# Density of states near the Fermi level and Fermi velocity for a set of crystals that contain lead

Given below are density of states near the Fermi level and Fermi velocity of 12 crystals that contain lead, as calculated with LDA using FLEUR MaX-R8.1. Relaxation of the structures was done earlier, with PBE, a different method. Mean atomic masses are taken from the formulas, not from the calculations.

| crystal | mean atomic mass (u) | DOS within 0.2 eV of the Fermi level (states/eV per atom) | mean Fermi velocity (×10⁵ m/s) |
|---|---|---|---|
| CdAg2Pb (Pmm2) | 134 | 0.32 | 8.7 |
| SnPb (I-4m2) | 163 | 0.59 | 11.5 |
| AlPbAsSe (P4/mmm) | 97 | 0.24 | 9.7 |
| TiPbN2 (P-6m2) | 71 | 0.89 | 2.5 |
| PbBi (P4/mmm) | 208 | 0.53 | 10.9 |
| GePb (zinc blende) | 140 | 0.21 | 8.2 |
| Al2Pb (I4/mmm) | 87 | 0.49 | 11.0 |
| GePbBiP (R3m) | 130 | 0.40 | 6.8 |
| SnPbBiP (R3m) | 141 | 0.42 | 7.0 |
| Cd3Pb (R-3m) | 136 | 0.38 | 9.8 |
| SrPbP (P-6m2) | 109 | 0.34 | 6.5 |
| Al2Pb (Immm) | 87 | 0.49 | 12.0 |

The density of states near the Fermi level and the Fermi velocity appear unrelated here. The highest Fermi velocity is found for Al2Pb (Immm) (12.0 ×10⁵ m/s), the lowest for TiPbN2 (2.5 ×10⁵ m/s).